Density, Fermi velocity and density of states near the Fermi level of crystals of three elements

Below are 6 crystals of three elements, each with its density, Fermi velocity and density of states near the Fermi level as calculated with MS0 in VASP.

| crystal | density (g/cm³) | mean Fermi velocity (×10⁵ m/s) | DOS within 0.2 eV of the Fermi level (states/eV per atom) |
|---|---|---|---|
| YZrN2 (R-3m) | 6.58 | 8.43 | 0.2 |
| LaZrN2 (R-3m) | 7.38 | 7.55 | 0.3 |
| LuZrN2 (R-3m) | 9.74 | 8.46 | 0.2 |
| InCuAu2 (P4/mmm) | 14.51 | 12.17 | 0.3 |
| InNiAu2 (P4/mmm) | 14.77 | 5.45 | 0.5 |
| InAu2Pd (P4/mmm) | 15.10 | 6.89 | 0.4 |

The density ranges from 6.58 g/cm³ for YZrN2 up to 15.10 g/cm³ for InAu2Pd. Crystals with a higher density of states near the Fermi level mostly have a higher density too. LaZrN2 and LuZrN2 go against this. LaZrN2 has the higher density of states near the Fermi level, 0.3 states/eV per atom to 0.2 states/eV per atom, while its density of 7.38 g/cm³ is lower than the 9.74 g/cm³ of LuZrN2.